Minimum direct gap and electronic permittivity computed for crystals of three elements

Below are minimum direct gap and electronic permittivity of 7 crystals of three elements. All values were calculated with r2SCAN using the unnamed code.

| crystal | minimum direct gap (eV) | electronic relative permittivity |
|---|---|---|
| TiSiO4 (Cmmm) | 1.494 | 5.15 |
| ScTlS2 (P6_3/mmc) | 1.984 | 7.90 |
| HfSi7C8 (Pm) | 2.274 | 7.73 |
| TaAgO3 (cubic perovskite) | 2.667 | 5.78 |
| RbInS2 (I4/mcm) | 2.720 | 4.35 |
| Si5GeN8 (R-3m) | 3.052 | 5.12 |
| NaNbO3 (P4mm) | 3.066 | 4.79 |

Of all entries, ScTlS2 reaches the highest electronic permittivity (7.90), while RbInS2 has the lowest (4.35). The electronic permittivity and the minimum direct gap tend to move in opposite directions across the table.

Compare HfSi7C8 with TiSiO4: electronic permittivity 7.73 and 5.15, minimum direct gap 2.274 eV and 1.494 eV. Here the higher electronic permittivity comes with the larger minimum direct gap. TiSiO4: electronic permittivity 5.15, minimum direct gap 1.494 eV. Si5GeN8: electronic permittivity 5.12, minimum direct gap 3.052 eV. Close in electronic permittivity, far apart in minimum direct gap.